Below are the minimum direct gap, effective electron mass and formation energy of 7 crystals that contain nitrogen. The values are results of r2SCAN calculations carried out with GPAW 26.7.0. The mean atomic mass given in the table is obtained from the formula, not from the calculations.

| crystal | mean atomic mass (u) | minimum direct gap (eV) | electron mass (mₑ) | formation energy (eV/atom) |
|---|---|---|---|---|
| Zr3Hf3N4O6 (Cm) | 60.1 | 3.5 | 1.2 | -2.945 |
| YScAl2N4 (Cm) | 30.5 | 2.2 | 0.4 | -1.522 |
| Al5BN6 (P3m1) | 19.1 | 4.7 | 0.4 | -1.383 |
| YScInN3 (I4mm) | 48.5 | 1.1 | 0.3 | -1.308 |
| Mg3Zn3Al4N8 (C2) | 27.2 | 2.7 | 0.2 | -0.849 |
| Ga4InN5 (I-4) | 46.4 | 1.6 | 0.1 | -0.482 |
| Sn3N4 (I-43d) | 58.9 | 0.6 | 0.1 | 0.211 |

For most crystals in the table, a higher formation energy corresponds to a smaller effective electron mass.